PBE calculations in Quantum ESPRESSO give the surface energy, electron affinity and band gap shown below for 9 films with (11-20) faces.

<table>
<tr><th>crystal</th><th>crystal structure</th><th>film</th><th>surface energy (J/m²)</th><th>electron affinity (eV)</th><th>band gap (eV)</th></tr>
<tr><td>K2HCl(11-20)</td><td>R-3m</td><td>4.3 Å</td><td>0.204</td><td>1.0</td><td>3.14</td></tr>
<tr><td>Tl3ICl2(11-20)</td><td>P-6m2</td><td>9.2 Å</td><td>0.090</td><td>2.7</td><td>2.60</td></tr>
<tr><td>NaYS2(11-20)</td><td>R-3m</td><td>8.0 Å</td><td>0.773</td><td>2.6</td><td>2.47</td></tr>
<tr><td>CsRbH2(11-20)</td><td>R-3m</td><td>8.8 Å</td><td>0.205</td><td>0.9</td><td>2.17</td></tr>
<tr><td>GaInP2(11-20)</td><td>R3m</td><td>8.1 Å</td><td>0.579</td><td>3.9</td><td>1.42</td></tr>
<tr><td>Ga2SbP(11-20)</td><td>P3m1</td><td>8.3 Å</td><td>0.336</td><td>3.9</td><td>1.08</td></tr>
<tr><td>ZnSiN2(11-20)</td><td>R3m</td><td>4.6 Å</td><td>1.269</td><td>4.5</td><td>1.04</td></tr>
<tr><td>GaBAs2(11-20)</td><td>P3m1</td><td>9.3 Å</td><td>0.239</td><td>4.1</td><td>0.74</td></tr>
<tr><td>SrTiNi2Sb2(11-20)</td><td>R3m</td><td>8.6 Å</td><td>1.027</td><td>3.5</td><td>0.17</td></tr>
</table>

ZnSiN2(11-20) shows the largest electron affinity here (4.5 eV), while CsRbH2(11-20) shows the smallest (0.9 eV). A larger electron affinity mostly goes with a smaller band gap. Compared with CsRbH2(11-20), Tl3ICl2(11-20) has a larger electron affinity (2.7 eV, 0.9 eV) and still a larger band gap (2.60 eV, 2.17 eV). In a further exception, the electron affinity of ZnSiN2(11-20) is larger than that of SrTiNi2Sb2(11-20), 4.5 eV against 3.5 eV, while its band gap is larger, 1.04 eV against 0.17 eV.